## Maximum gap near the Fermi level, substitution energy and distance to the site's neighbours of chlorine-doped crystals

Below, 8 chlorine-doped crystals are listed together with their maximum gap near the Fermi level, substitution energy and distance to the site's neighbours. All values were computed in the unnamed plane-wave code with r2SCAN.

```
crystal    crystal structure                             defect  max. gap near the Fermi level (eV)  substitution energy (eV)  mean distance to neighbours (Å)
TaNO                  P2_1/c         Cl-doped, cell of 24 atoms                                1.94                       5.5                            2.362
CuPN2                  I-42d         Cl-doped, cell of 32 atoms                                0.98                       4.9                            2.170
Mg2ZnCdO4             P4/mmm         Cl-doped, cell of 32 atoms                                0.89                       4.5                            2.445
CdCu2SiS4             Pmn2_1         Cl-doped, cell of 32 atoms                                1.16                       1.8                            2.876
MnCdSe2                   Cm         Cl-doped, cell of 32 atoms                                1.28                       0.8                            2.726
ZnHgS2                P6_3mc         Cl-doped, cell of 32 atoms                                0.70                       0.7                            2.784
Sn3Se5S                    –  Cl-doped, sheet, cell of 27 atoms                                1.17                      −0.7                            2.812
BiSbTeSe2                  –  Cl-doped, sheet, cell of 35 atoms                                1.19                      −0.8                            3.324
```

The distance to the site's neighbours ranges from 2.170 Å for Cl-doped CuPN2 to 3.324 Å for Cl-doped BiSbTeSe2. Distance to the site's neighbours and substitution energy are negatively correlated in this set: crystals whose distance to the site's neighbours is larger mostly have a lower substitution energy. Compared with Cl-doped ZnHgS2, Cl-doped CdCu2SiS4 combines a larger distance to the site's neighbours (2.876 Å versus 2.784 Å) with a higher substitution energy (1.8 eV versus 0.7 eV), contrary to the tendency stated above.